optB88-vdW calculations in SIESTA gave the formation energy, band gap and volume per atom listed here for 13 crystals of space group R-3m.

\begin{tabular}{lrrr}
\hline
crystal & formation energy (eV/atom) & band gap (eV) & volume per atom (Å³) \\
\hline
LaSiO & -2.31 & 0.6 & 20.518 \\
ScSiO & -2.30 & 0.2 & 14.868 \\
TiSe2 & -1.21 & 0.0 & 23.690 \\
Zr2Hf2PC3 & -1.14 & 0.0 & 14.193 \\
Ti2PTe2 & -0.95 & 0.0 & 22.796 \\
Cd2SeS & -0.64 & 0.0 & 21.967 \\
ZnSiN2 & -0.64 & 2.2 & 8.906 \\
Sn2SeS & -0.61 & 0.0 & 27.219 \\
MnBi2Se4 & -0.42 & 0.6 & 27.252 \\
Bi4Te5Se & -0.29 & 0.3 & 35.134 \\
GaInN2 & -0.07 & 0.1 & 11.655 \\
ZnGeN2 & -0.03 & 0.5 & 9.996 \\
ZnSnN2 & 0.02 & 0.3 & 11.773 \\
\hline
\end{tabular}

Across these crystals, band gap and formation energy do not follow each other in any clear way. ZnSnN2 has the highest formation energy in the table, 0.02 eV/atom, and LaSiO the lowest formation energy, -2.31 eV/atom. With one element replaced by the next in its group, the formation energy goes up each time: ZnSiN2 -0.64 eV/atom, ZnGeN2 -0.03 eV/atom, ZnSnN2 0.02 eV/atom.